# Young's modulus and elastic constant C33 of crystals of space group P-6m2

For 6 crystals of space group P-6m2 I computed the Young's modulus and elastic constant C33 using PET-OMat-S as implemented in UPET 0.3.1. The values are collected below.

```
crystal    Young's modulus (GPa)  C33 (GPa)
Cr4GaSiC2                  268.4      321.0
Li2NbZnO4                  122.1      176.1
Mn4AlInC2                  215.6      263.1
Zr3Hf2Ga                   118.0      185.2
Ti3CrN4                    383.8      615.4
MgZrHg6                     24.5      112.1
```

As a rule, a higher Young's modulus goes with a higher elastic constant C33 in this table. An exception I find is Li2NbZnO4, whose Young's modulus (122.1 GPa) is higher than that of Zr3Hf2Ga (118.0 GPa) while its elastic constant C33 (176.1 GPa) is lower than that of Zr3Hf2Ga (185.2 GPa).

I cannot tell from these calculations whether every one of these crystals can be made. Some are known only on paper.